# Calculated band gap, effective hole mass and effective electron mass for crystals with the wurtzite structure

Calculations with r2SCAN in VASP 6.6.1 give the band gap, effective hole mass and effective electron mass shown here. The set holds 7 crystals with the wurtzite structure. The geometry was not relaxed here. That step used PBEsol beforehand. Unlike the other values, the mean atomic mass is not computed. It is read off the formula.

| crystal | mean atomic mass (u) | band gap (eV) | hole mass (mₑ) | electron mass (mₑ) |
|---|---|---|---|---|
| ZnS | 48.7 | 2.891 | 0.481 | 0.20 |
| MgSe | 51.6 | 3.349 | 0.556 | 0.22 |
| AlP | 29.0 | 2.299 | 0.471 | 0.32 |
| AlN | 20.5 | 4.848 | 0.699 | 0.31 |
| MgO | 20.2 | 4.141 | 1.078 | 0.36 |
| ZnO | 40.7 | 1.237 | 0.562 | 0.19 |
| ZnSe | 72.2 | 2.007 | 0.335 | 0.13 |

Of all the crystals here, MgO has the largest effective hole mass. Its value is 1.078 mₑ. The smallest effective hole mass is that of ZnSe, 0.335 mₑ. Look at effective hole mass and mean atomic mass side by side. A larger effective hole mass usually comes with a lower mean atomic mass.

Take MgSe and AlP. MgSe has the larger effective hole mass, 0.556 mₑ against 0.471 mₑ. But its mean atomic mass is higher, 51.6 u against 29.0 u. Group the crystals by whether they contain zinc. There are 3 that do, with a mean effective hole mass of 0.459 mₑ. The others have a mean of 0.701 mₑ.